The table below lists the density of states near the Fermi level and volume per atom of 11 crystals of two elements, all calculated with rSCAN in GPAW.

```
crystal,structure,DOS within 0.2 eV of the Fermi level (states/eV per atom),volume per atom (Å³)
VC,rock salt,0.541,8.92
TiC,rock salt,0.131,10.10
CoSi,rock salt,0.664,12.45
ZrC,rock salt,0.133,12.97
ZrNi2,cubic Laves,0.938,13.72
Si3C,P-4m2,0.073,14.70
VGa2,P6_422,0.751,14.86
CaZn5,P6/mmm,0.311,16.93
AlAs,NiAs type,0.149,18.07
AlSn,P3m1,0.475,22.44
LaS,rock salt,0.547,25.46
```

Comparing the density of states near the Fermi level with the volume per atom across the table, there is no clear pattern. A similar density of states near the Fermi level doesn't mean a similar volume per atom here. VC and LaS have 0.541 states/eV per atom and 0.547 states/eV per atom, but 8.92 Å³ and 25.46 Å³.